**Density, elastic constant C13 and bulk modulus of crystals of space group P6/mmm**

This table brings together 12 crystals of space group P6/mmm and their density, elastic constant C13 and bulk modulus. The numbers come from PET-OMAD-S calculations run in UPET.

\begin{tabular}{lrrr}
\hline
crystal & density (g/cm³) & C13 (GPa) & bulk modulus (GPa) \\
\hline
BaLaAl4 & 4.056 & 34 & 40.2 \\
NaZn2 & 4.765 & 24 & 33.4 \\
Ti & 4.831 & 45 & 101.9 \\
SrLaGe4 & 5.946 & 29 & 52.8 \\
Sb & 7.208 & 23 & 64.7 \\
NbMoB4 & 7.268 & 190 & 267.1 \\
Sn & 7.370 & -4 & 55.1 \\
YCu5 & 7.878 & 81 & 113.0 \\
InAg & 8.354 & 42 & 66.4 \\
BaPd5 & 9.866 & 96 & 114.8 \\
Hf3NbB8 & 10.355 & 141 & 230.2 \\
SrGa2Ir3 & 12.808 & 128 & 163.7 \\
\hline
\end{tabular}

If you sort the crystals by density, the bulk modulus generally climbs along with it, if not at every single step. Not all crystals follow this pattern. The density is higher for Sn (7.370 g/cm³) than for Ti (4.831 g/cm³), whereas the bulk modulus of Sn (55.1 GPa) is lower than that of Ti (101.9 GPa).